Band gaps for a set of crystals of space group P6_3/mmc

For 6 crystals of space group P6_3/mmc, we calculated the band gaps with PBE, using PySCF. The results are collected in the table. For the structure relaxation, PBE+D3(BJ) was used, which is not the method behind the values shown here. You do not need a calculation for the mean atomic mass: it is determined by the formula alone.

| crystal | band gap (eV) | mean atomic mass (u) |
|---|---|---|
| WSe2 | 0.876 | 114 |
| TaSe2 | 0.000 | 113 |
| MoSe2 | 0.740 | 85 |
| TaS2 | 0.000 | 82 |
| NbS2 | 0.000 | 52 |
| GaS | 1.551 | 51 |

The band gap does not follow the mean atomic mass in any clear way here. The mean atomic mass is practically the same for WSe2 (114 u) and for TaSe2 (113 u). Even so, the band gap of WSe2 is 0.876 eV and that of TaSe2 is 0.000 eV. Measured band gaps are usually larger than those calculated with PBE.